## Crystals that contain magnesium: minimum direct gap and effective hole mass

The table holds calculated minimum direct gap and effective hole mass for 9 crystals that contain magnesium. All runs used r2SCAN+rVV10 in VASP. I used structures that had already been relaxed with PBEsol.

\begin{tabular}{lrrr}
\hline
crystal & structure & minimum direct gap (eV) & hole mass (mₑ) \\
\hline
MgGeP2 & I-42d & 1.635 & 0.3 \\
Mg4Ga2O7 & P6\_3/mmc & 3.347 & 2.7 \\
Mg5PbSe4S2 & Cm & 2.215 & 0.8 \\
LaLuMgO4 & I4mm & 3.458 & 2.5 \\
LaLuMgS4 & I4mm & 2.470 & 0.8 \\
Mg5Se2S3 & R3m & 3.267 & 0.8 \\
LaLuMgSe4 & I4mm & 1.958 & 0.6 \\
Mg2TiGeO6 & R3 & 3.777 & 1.6 \\
MgZn5O6 & C222 & 1.509 & 0.7 \\
\hline
\end{tabular}

I find the largest minimum direct gap for Mg2TiGeO6 (3.777 eV) and the smallest for MgZn5O6 (1.509 eV). As a rule, the effective hole mass is larger where the minimum direct gap is larger, with some exceptions. Compare Mg2TiGeO6 with Mg4Ga2O7: Mg2TiGeO6 has the larger minimum direct gap (3.777 eV versus 3.347 eV), but an effective hole mass (1.6 mₑ) that is smaller than that of Mg4Ga2O7 (2.7 mₑ). Down the group, the minimum direct gap drops step by step: LaLuMgO4 3.458 eV, LaLuMgS4 2.470 eV, LaLuMgSe4 1.958 eV.